## Table of minimum direct gaps for crystals that contain oxygen

The following table covers 13 crystals that contain oxygen and gives their minimum direct gaps as calculated with PBEsol in Quantum ESPRESSO 7.5. A prior PBE relaxation fixes the structures used here. We take the mean atomic mass from the formula. It is not a calculation result.

```json
[
  {"crystal": "SiO2", "structure": "C222_1", "mean atomic mass (u)": 20, "minimum direct gap (eV)": 5.549},
  {"crystal": "ZrHfSiGeO8", "structure": "I-4", "mean atomic mass (u)": 42, "minimum direct gap (eV)": 4.157},
  {"crystal": "Zr3GeO8", "structure": "I-42m", "mean atomic mass (u)": 40, "minimum direct gap (eV)": 4.098},
  {"crystal": "La5YO9", "structure": "R3", "mean atomic mass (u)": 62, "minimum direct gap (eV)": 3.951},
  {"crystal": "ZrHfO4", "structure": "Cmmm", "mean atomic mass (u)": 56, "minimum direct gap (eV)": 3.538},
  {"crystal": "LaAlO3", "structure": "cubic perovskite", "mean atomic mass (u)": 43, "minimum direct gap (eV)": 3.517},
  {"crystal": "ZnSiO3", "structure": "Ibam", "mean atomic mass (u)": 28, "minimum direct gap (eV)": 3.486},
  {"crystal": "TaAlO4", "structure": "Cmc2_1", "mean atomic mass (u)": 45, "minimum direct gap (eV)": 3.408},
  {"crystal": "CaLaAlO4", "structure": "I4mm", "mean atomic mass (u)": 39, "minimum direct gap (eV)": 3.380},
  {"crystal": "BaSrTi2O6", "structure": "Pm", "mean atomic mass (u)": 42, "minimum direct gap (eV)": 2.634},
  {"crystal": "ZrHfPb2O6", "structure": "P4/mmm", "mean atomic mass (u)": 78, "minimum direct gap (eV)": 2.288},
  {"crystal": "HfTi3O8", "structure": "C222", "mean atomic mass (u)": 38, "minimum direct gap (eV)": 2.247},
  {"crystal": "WSnO5", "structure": "Pm", "mean atomic mass (u)": 55, "minimum direct gap (eV)": 1.177}
]
```

Across the table, the mean atomic mass and the minimum direct gap vary without a clear connection. Similar mean atomic masses, 56 u for ZrHfO4 and 55 u for WSnO5, go with distinct minimum direct gaps, 3.538 eV and 1.177 eV. The 3 crystals that contain silicon have a mean minimum direct gap of 4.397 eV, the others 3.024 eV.